What follows is a table of product of resistivity and mean free path and c-axis Drude plasma energy for 9 crystals of two elements, computed with PBE in GPAW. Keep in mind that the mean atomic mass is simply worked out from the formula.

| crystal | resistivity × mean free path (×10⁻¹⁶ Ω m²) | mean atomic mass (u) | c-axis Drude plasma energy (eV) |
|---|---|---|---|
| Al3Co (P4/mmm) | 9.7 | 35.0 | 6.103 |
| NbAl3 (I4/mmm) | 70.7 | 43.5 | 1.715 |
| CoCu (P4/mmm) | 7.6 | 61.2 | 6.414 |
| SrCa (P4/mmm) | 16.3 | 63.8 | 2.954 |
| NiMo (P4/mmm) | 5.5 | 77.3 | 5.712 |
| CuAu (P4/mmm) | 8.6 | 130.3 | 8.098 |
| AuMo (CsCl type) | 5.2 | 146.5 | 6.266 |
| RhIr (P4/mmm) | 3.7 | 147.6 | 9.481 |
| TaRe (P4/nmm) | 10.6 | 183.6 | 4.194 |

There is a tendency for c-axis Drude plasma energy and product of resistivity and mean free path to move in opposite directions: where the c-axis Drude plasma energy is higher, the product of resistivity and mean free path is usually smaller. Compare CuAu with NiMo: CuAu has the higher c-axis Drude plasma energy, 8.098 eV against 5.712 eV, while its product of resistivity and mean free path of 8.6 ×10⁻¹⁶ Ω m² is larger than the 5.5 ×10⁻¹⁶ Ω m² of NiMo. For NbAl3 the c-axis Drude plasma energy is 1.715 eV, the lowest in the set, whereas RhIr reaches 9.481 eV, the highest.